# Mean nearest-neighbour distance, elastic constant C33 and elastic constant C13 of crystals of space group P3m1 that contain tellurium

For 13 crystals of space group P3m1 that contain tellurium, the mean nearest-neighbour distance, elastic constant C33 and elastic constant C13 were calculated at the PET-OMat-S level using UPET 0.3.1. The results are collected in the following table.

```
crystal      mean nearest-neighbour distance (Å)  C33 (GPa)  C13 (GPa)
CuBiTe2                                   2.7317      67.02       31.8
Mg6TeSeS4                                 2.5025      80.89       31.6
CdPbTeSe                                  2.8557      37.05       29.1
Cd6TeSe5                                  2.7004      70.78       28.8
CdHgTeS                                   2.6536      71.60       27.3
MgHg3Te2Se2                               2.7579      59.98       24.7
Mg2HgTe3                                  2.8323      53.43       22.6
Zn4Cd4Te7Se                               2.6760      75.99       22.5
Zn5Hg3Te8                                 2.7134      76.12       21.8
ZnCdTe2                                   2.7295      75.87       21.3
Mg2Cd2HgTe5                               2.8465      56.60       20.8
Pb4TeSeS2                                 2.8874      40.01       18.6
InAuTe2                                   2.7954      52.59       14.4
```

The mean nearest-neighbour distance ranges from 2.5025 Å for Mg6TeSeS4 to 2.8874 Å for Pb4TeSeS2. A larger mean nearest-neighbour distance mostly goes with a lower elastic constant C33 in this table. The trend does not hold for every pair. Zn5Hg3Te8 has the larger mean nearest-neighbour distance (2.7134 Å against 2.6536 Å), yet its elastic constant C33 is higher than that of CdHgTeS (76.12 GPa against 71.60 GPa). CdPbTeSe and Mg2Cd2HgTe5 have nearly the same mean nearest-neighbour distance, 2.8557 Å and 2.8465 Å, but clearly different elastic constants C33: 37.05 GPa and 56.60 GPa.